Results for crystals of space group P-3m1: volume per atom, formation energy and effective hole mass

For 6 crystals of space group P-3m1, the volume per atom, formation energy and effective hole mass were calculated with r2SCAN+rVV10 using VASP 6.6.1, and the results are given below.

| crystal | volume per atom (Å³) | formation energy (eV/atom) | hole mass (mₑ) |
|---|---|---|---|
| Ge2Sb2Se5 | 24.9 | -0.231 | 0.2 |
| Sc2Ge2Te5 | 28.6 | -0.765 | 0.7 |
| Ce2TiO6 | 11.9 | -3.530 | 1.0 |
| Ga2Ge2O5 | 11.5 | -1.309 | 1.1 |
| Lu2Ge2O5 | 13.9 | -2.288 | 1.5 |
| Ce2HfO6 | 12.4 | -3.821 | 1.9 |

At 1.9 mₑ, Ce2HfO6 showed the largest effective hole mass of the table. Ge2Sb2Se5 showed the smallest effective hole mass, at 0.2 mₑ. A higher formation energy generally went together with a smaller effective hole mass. One exception was Ga2Ge2O5: its formation energy was higher than that of Ce2TiO6 (-1.309 eV/atom against -3.530 eV/atom), yet its effective hole mass was larger (1.1 mₑ against 1.0 mₑ).